## A table of work function and surface energy for films with (010) faces that contain nitrogen

This table gathers work function and surface energy for 7 films with (010) faces that contain nitrogen. All of them came from PBE calculations run in Quantum ESPRESSO.

| crystal | crystal structure | film | work function (eV) | surface energy (J/m²) |
|---|---|---|---|---|
| Ta3CN2(010) | Amm2 | 9.2 Å | 4.45 | 3.07 |
| Hf4CN3(010) | C2/m | 8.1 Å | 3.38 | 2.94 |
| ZrTiN(010) | Cmmm | 11.5 Å | 3.32 | 2.43 |
| Nb3CN2(010) | Immm | 6.6 Å | 3.29 | 1.39 |
| Hf2CN(010) | Pmmn | 9.2 Å | 2.77 | 1.57 |
| HfTi2N3(010) | Immm | 8.7 Å | 2.60 | 1.36 |
| ZrHfNbN3(010) | Imm2 | 9.0 Å | 2.45 | 1.41 |

The work function and the surface energy tended to go up together in this table. One exception was Nb3CN2(010) compared with Hf2CN(010). Its work function was larger, at 3.29 eV versus 2.77 eV, but its surface energy, at 1.39 J/m², was lower than the 1.57 J/m² of Hf2CN(010). The highest surface energy belonged to Ta3CN2(010) (3.07 J/m²), the lowest to HfTi2N3(010) (1.36 J/m²).